The table below lists the formation energy and band gap of 17 crystals that contain scandium, as calculated with PBEsol in GPAW.

```
crystal        structure  formation energy (eV/atom)  band gap (eV)
LuScO3              R-3c                      -3.351          2.944
SrSc2ZrO6            R32                      -3.309          3.094
YScAl2O6           P-3m1                      -3.301          3.889
Sr2ScTaO6          Fm-3m                      -3.256          3.133
Sc2TaNbGe4O16         C2                      -2.430          2.967
ScTa2AgO7         P4/mmm                      -2.288          1.425
ScAlCu2O4          P-3m1                      -2.183          1.847
LaScCO               R3m                      -1.561          0.000
ScHf4AlN2          P-6m2                      -1.054          0.000
ScAgSeS               Cc                      -1.020          1.537
ScInN2              Pmmn                      -0.923          1.726
Sc2Ge3Te3Se3        C2/m                      -0.690          0.000
ScTaInC           P6_3mc                      -0.626          0.000
Sc2InC          P6_3/mmc                      -0.603          0.000
Sc4Zn4Cd2PdPt         Cm                      -0.512          0.000
YScTa2Ga4As4        C222                      -0.447          0.000
ScAlGaInAs4           Pm                      -0.392          0.603
```

A tendency is apparent: where the formation energy is higher, the band gap is usually smaller. This does not hold for ScAlGaInAs4 and LaScCO. The formation energy is -0.392 eV/atom for ScAlGaInAs4 and -1.561 eV/atom for LaScCO, whereas the band gap is 0.603 eV for ScAlGaInAs4 and 0.000 eV for LaScCO, so that the band gap of ScAlGaInAs4 is larger.

Not every crystal considered here is necessarily one that can be made. Calculations of this kind do not decide that, and some of the crystals exist only on paper.